The table below lists the distance to the site's neighbours, change in volume per atom and substitution energy of 9 silicon-doped crystals, calculated with PET-OMAD-S in UPET 0.3.1.

```
crystal     crystal structure                      defect  mean distance to neighbours (Å)  change in volume (%)  substitution energy (eV)
SnO2                 P4_2/mnm  Si-doped, cell of 24 atoms                            1.853                 -4.66                      -2.0
TiNbAlC                 P-6m2  Si-doped, cell of 32 atoms                            2.931                 -0.69                      -0.2
Ga2Cu                  P4/mmm  Si-doped, cell of 24 atoms                            2.626                 -0.44                       0.4
Ag                        hcp  Si-doped, cell of 36 atoms                            2.837                 -0.39                       0.5
Al2Ga4P5N                  C2  Si-doped, cell of 36 atoms                            1.827                 -0.55                       0.7
AlGa4InSb6               P3m1  Si-doped, cell of 36 atoms                            2.628                 -0.17                       0.8
AlGa3SbAs3               P3m1  Si-doped, cell of 32 atoms                            2.428                 -0.27                       0.9
In4As3P                 P-43m  Si-doped, cell of 32 atoms                            2.556                 -0.17                       1.3
In8As5N3                I-4m2  Si-doped, cell of 32 atoms                            2.564                 -0.35                       1.3
```

Among the crystals, 3 contain arsenic. Their substitution energy averages 1.2 eV, and that of the others averages 0.0 eV. On the whole, crystals with a higher substitution energy also tend to have a larger change in volume per atom, although the trend is not without exceptions. Si-doped In8As5N3 is one case that doesn't fit. Its substitution energy of 1.3 eV is higher than the 0.8 eV of Si-doped AlGa4InSb6. Its change in volume per atom of -0.35 % is smaller than the -0.17 % of Si-doped AlGa4InSb6.

The defects considered here are neutral, and their energies refer to atoms exchanged with the pure elements.